Each row of the table is one of 6 crystals that contain tin. The refractive index and estimated Vickers hardness are given for each. The calculations used r2SCAN and were run in the unnamed code.

```
crystal     structure  long-wavelength refractive index  estimated Vickers hardness (GPa)
Ge2SnN4         I-42d                              2.42                              12.1
Si3GeSn2N8         Pm                              2.17                              10.7
SiSnC2           P3m1                              2.79                              18.9
Si3SnC4         P-43m                              2.71                              24.1
Ge2SnN4        P2_1/m                              2.28                               9.2
Si4SnC5         I-4m2                              2.65                              25.3
```

Now compare refractive index and estimated Vickers hardness. Crystals with a higher refractive index mostly have a higher estimated Vickers hardness as well. This is a tendency, not a strict rule. Not every pair follows the trend. For SiSnC2 the refractive index is 2.79 and the estimated Vickers hardness is 18.9 GPa. For Si4SnC5 they are 2.65 and 25.3 GPa. So SiSnC2 has the higher refractive index, but its estimated Vickers hardness is lower. Split the table in two. The 3 crystals that contain germanium have a mean estimated Vickers hardness of 10.7 GPa. The others have a mean of 22.8 GPa.